Below are 10 crystals of space group P3m1 that contain selenium with their lattice parameter a and minimum direct gap. All values were calculated with revTPSS in VASP.

| crystal | a (Å) | minimum direct gap (eV) |
|---|---|---|
| MgCdSeS | 4.2153 | 1.88 |
| MgCdSe2 | 4.3012 | 1.47 |
| Cd2TeSe | 4.4966 | 0.43 |
| MgZnSe2 | 4.1066 | 1.87 |
| ZnPbTeSe | 4.1138 | 1.22 |
| Cd2SeS | 4.2728 | 0.91 |
| MgPbTeSe | 4.3112 | 1.51 |
| Y2CdSe4 | 4.7266 | 0.77 |
| HgPbTeSe | 4.4223 | 0.50 |
| CdPbTeSe | 4.3950 | 1.26 |

On the whole, crystals with a larger lattice parameter a have a smaller minimum direct gap, though not without exceptions. MgPbTeSe has a larger lattice parameter a than ZnPbTeSe (4.3112 Å against 4.1138 Å), but its minimum direct gap, 1.51 eV, is larger than that of ZnPbTeSe, 1.22 eV.